## Table: effective hole mass and band gap for crystals that contain hafnium

I ran LAK calculations in VASP for 16 crystals that contain hafnium. The table gives their effective hole mass and band gap. The crystal structures were relaxed beforehand, with PBEsol. Do not count the mean atomic mass among the results. You can work it out from the formula.

```
crystal               structure  mean atomic mass (u)  hole mass (mₑ)  band gap (eV)
HfSnO3         cubic perovskite                    69             0.4          2.346
MgHfO3                     Cmce                    50             1.5          4.018
HfTi2Pb3O9                 P4mm                    69             0.5          2.171
HfTiO4                     Pmmm                    48             2.2          2.396
Y2HfTiO7                     Cm                    47             1.6          4.858
HfSi2GeO8                 I-4m2                    36             2.1          2.490
ZrHfGe2O8                 P-4m2                    45             4.5          3.878
HfTiSn2Pb4O12              I4mm                    74             0.8          2.970
HfSnPb2O6                  Amm2                    81             0.7          3.049
HfTiSe4                      Pc                    90             1.0          0.626
HfSnO4                     Pmmm                    60             1.7          2.997
HfO2                     Pca2_1                    70             2.0          5.105
HfSiC2                   P6_3mc                    58             1.2          1.585
ZrHfO4                     Pmmm                    56             2.0          4.231
ZrHf2SnO8                  Immm                    58             1.9          3.515
Hf3SnO8                    Immm                    65             1.8          3.634
```

Which crystal has the largest effective hole mass? It is ZrHfGe2O8, at 4.5 mₑ. The smallest belongs to HfSnO3, at 0.4 mₑ. A rough rule holds in this set. A higher mean atomic mass tends to come with a smaller effective hole mass. Treat it as a tendency only. Not every pair follows the trend. For HfO2 the mean atomic mass is 70 u and the effective hole mass is 2.0 mₑ. For MgHfO3 they are 50 u and 1.5 mₑ. So HfO2 has the higher mean atomic mass, but its effective hole mass is larger. Another exception is HfTiSe4 compared with HfSnO3. The mean atomic mass of HfTiSe4 is higher (90 u vs. 69 u). Its effective hole mass, however, is larger (1.0 mₑ vs. 0.4 mₑ).

Not all of these crystals may be possible to make. Calculations of this kind do not show it, and some exist only on paper.